**Table of shear modulus, Poisson's ratio and mean nearest-neighbour distance for crystals that contain chlorine**

Each row is one of 11 crystals that contain chlorine. The columns give the shear modulus, Poisson's ratio and mean nearest-neighbour distance. These are calculated values, obtained with PET-MAD-S 1.6 in UPET.

| crystal | shear modulus (GPa) | Poisson's ratio | mean nearest-neighbour distance (Å) |
|---|---|---|---|
| YBi3Cl12 (Im-3m) | 12 | 0.3449 | 2.6709 |
| Na5LiBr2Cl4 (C2) | 15 | 0.2624 | 2.7356 |
| BaClF (P4/nmm) | 20 | 0.3076 | 2.8448 |
| KClF2 (R-3m) | 8 | 0.3616 | 2.0794 |
| CsK3Cl4 (Pm-3m) | 10 | 0.2565 | 3.2674 |
| CsRbGe2Cl6 (Pm) | 4 | 0.3167 | 2.5520 |
| Tl3Br2Cl (P-6m2) | 7 | 0.3343 | 3.2895 |
| Cs2PtCl6 (Fm-3m) | 7 | 0.2470 | 2.6346 |
| Cs2CdPbCl6 (Fm-3m) | 12 | 0.3199 | 2.8899 |
| TlCl (CsCl type) | 11 | 0.3150 | 3.3249 |
| SrLa2P2Cl2 (Cc) | 21 | 0.2777 | 2.8845 |

Knowing the shear modulus of a crystal here does not help predict its mean nearest-neighbour distance. Among these crystals, the mean nearest-neighbour distance of TlCl is largest, at 3.3249 Å. The mean nearest-neighbour distance of KClF2 is smallest, at 2.0794 Å.